The effective hole mass, volume per atom and band gap of 14 crystals of space group P3m1 that contain oxygen are listed in the table below. All values were calculated with PBE in SIESTA 5.4.2. PBE usually gives volumes slightly larger than measured, and thus densities that are slightly too low.

| crystal | hole mass (mₑ) | volume per atom (Å³) | band gap (eV) |
|---|---|---|---|
| LaLuO3 | 1.12 | 14.971 | 4.07 |
| LuScO3 | 0.85 | 12.216 | 3.48 |
| LaScO3 | 1.91 | 14.219 | 3.48 |
| CaLiLaHf3O9 | 1.64 | 14.106 | 3.36 |
| BaLiLaHf3O9 | 1.57 | 14.346 | 3.31 |
| LaLuSO2 | 3.62 | 22.076 | 2.60 |
| MgZn2O3 | 0.86 | 12.364 | 1.38 |
| Mg3Zn5O8 | 0.86 | 12.348 | 1.34 |
| MgZn5O6 | 0.65 | 12.271 | 1.15 |
| MgZnGe2O4 | 3.44 | 14.691 | 0.89 |
| MgZnSnO3 | 7.94 | 15.008 | 0.87 |
| MgZnGeO3 | 4.57 | 13.842 | 0.85 |
| CaZn3O4 | 1.00 | 13.508 | 0.83 |
| Zn2GeO3 | 2.31 | 13.684 | 0.64 |

A broad positive relation between effective hole mass and volume per atom is seen: the crystals with a larger effective hole mass mostly show a larger volume per atom. An exception to this tendency is provided by MgZnGeO3 and LaLuO3: MgZnGeO3 has the larger effective hole mass of the two (4.57 mₑ against 1.12 mₑ), yet its volume per atom (13.842 Å³) is smaller than that of LaLuO3 (14.971 Å³).

In the comparison of Zn2GeO3 with BaLiLaHf3O9, a similar deviation is observed. The larger effective hole mass is found for Zn2GeO3, with 2.31 mₑ against 1.57 mₑ, while the volume per atom of Zn2GeO3, 13.684 Å³, is smaller than the 14.346 Å³ calculated for BaLiLaHf3O9. The effective hole mass is largest for MgZnSnO3 (7.94 mₑ) and smallest for MgZn5O6 (0.65 mₑ).